This table gives the minimum direct gap, ionisation energy and surface energy relative to the bulk and H2 of 8 films that contain silicon. All values were calculated with LDA using CP2K.

| crystal | crystal structure | film | minimum direct gap (eV) | ionisation energy (eV) | surface energy against bulk and H2 (J/m²) |
|---|---|---|---|---|---|
| Si3Ge(100) | Fmm2 | 5.8 Å, H-capped | 1.92 | 5.0 | 0.061 |
| SiGe5(100) | I-4m2 | 6.0 Å, H-capped | 1.49 | 4.3 | 0.136 |
| Si2Ge3Sn(010) | Imm2 | 18.0 Å, H-capped | 0.50 | 4.0 | 0.088 |
| SiC(10-10) | P6_3mc | 10.7 Å, H-capped | 2.62 | 5.0 | −0.292 |
| SiGe2Sn(110) | I-42d | 8.4 Å, H-capped | 1.18 | 4.4 | 0.172 |
| Si3Sn(100) | Pmma | 8.0 Å, H-capped | 0.71 | 4.5 | −0.041 |
| SiGe4(100) | C2/m | 17.1 Å, H-capped | 0.95 | 4.3 | 0.181 |
| SiGe(110) | zinc blende | 9.8 Å, H-capped | 1.05 | 4.3 | 0.061 |

There is a general tendency for the ionisation energy to be higher when the minimum direct gap is larger. This does not hold for SiGe5(100) and Si3Sn(100). Although the minimum direct gap of SiGe5(100) is larger (1.49 eV compared with 0.71 eV), its ionisation energy of 4.3 eV is lower than the 4.5 eV of Si3Sn(100).